## Results for crystals that contain oxygen: maximum atomic spin moments

This table contains maximum atomic spin moments of 8 crystals that contain oxygen, computed at the r2SCAN level with VASP 6.6.1. The geometries used here were obtained from an earlier relaxation with PBE+U. Values of mean atomic mass are taken from the formula and were not calculated.

| crystal | structure | mean atomic mass (u) | max. spin moment of an atom (μB) |
|---|---|---|---|
| CrSnBiO5 | C2/m | 57.46 | 0.97 |
| YCr2CdO6 | Pm | 40.13 | 2.71 |
| Ca6Y2Cr4O15 | C2 | 32.08 | 2.85 |
| Cs2MnI6O18 | R-3 | 50.75 | 2.89 |
| BaCr4O8 | R-3 | 36.41 | 2.95 |
| RbMnMo2O8 | C2/m | 38.36 | 3.69 |
| V2FeO3F3 | P2_1 | 29.19 | 3.78 |
| Li3Fe4NiO8 | C2/m | 26.93 | 4.04 |

The maximum atomic spin moment ranges from 0.97 μB for CrSnBiO5 to 4.04 μB for Li3Fe4NiO8. Crystals with a higher mean atomic mass mostly have a smaller maximum atomic spin moment. One exception is given by RbMnMo2O8 and Ca6Y2Cr4O15, with values of mean atomic mass of 38.36 u and 32.08 u and values of maximum atomic spin moment of 3.69 μB and 2.85 μB. Here the crystal with the higher mean atomic mass, RbMnMo2O8, has the larger maximum atomic spin moment.